Volume per atom, bulk modulus and elastic constant C44 for a set of crystals of two elements

The values in the table below are the volume per atom, bulk modulus and elastic constant C44 of 15 crystals of two elements, calculated with r2SCAN using the unnamed code.

\begin{tabular}{lrrr}
\hline
crystal & volume per atom (Å³) & bulk modulus (GPa) & C44 (GPa) \\
\hline
NbP (WC type) & 16.019 & 191.8 & 184.1 \\
V2W (cubic Laves) & 14.059 & 248.3 & 96.6 \\
NbPt3 (Cu3Au type) & 15.688 & 268.8 & 83.0 \\
Sn3N4 (I-43d) & 14.874 & 92.2 & 82.7 \\
MoSn2 (P6\_222) & 19.463 & 135.9 & 77.3 \\
Ti3Zn (Cu3Au type) & 16.012 & 116.0 & 62.4 \\
AlAu (R-3m) & 16.789 & 114.1 & 53.6 \\
ThCo2 (cubic Laves) & 15.375 & 155.1 & 43.8 \\
TiMo3 (Pm-3n) & 15.849 & 225.0 & 42.5 \\
Y2S3 (P-3m1) & 23.505 & 71.9 & 42.3 \\
Ga2Au (CdI2 type) & 17.920 & 69.5 & 37.2 \\
PtSb (NiAs type) & 20.912 & 137.7 & 27.2 \\
La3In (Cu3Au type) & 32.651 & 38.9 & 22.6 \\
ZnTe (R3m) & 28.580 & 49.6 & 21.0 \\
Ba3N (P6\_3/mcm) & 46.033 & 12.9 & 1.0 \\
\hline
\end{tabular}

The elastic constant C44 and the volume per atom broadly run against each other here, so that a higher elastic constant C44 usually comes with a smaller volume per atom. An example that does not follow the pattern is NbP, whose elastic constant C44 of 184.1 GPa exceeds the 43.8 GPa of ThCo2, while the volume per atom of NbP (16.019 Å³) is larger than that of ThCo2 (15.375 Å³). I also found MoSn2 and TiMo3 running the other way. The elastic constant C44 of MoSn2 is higher than that of TiMo3, 77.3 GPa versus 42.5 GPa, and yet the volume per atom of MoSn2 is larger, at 19.463 Å³ versus 15.849 Å³.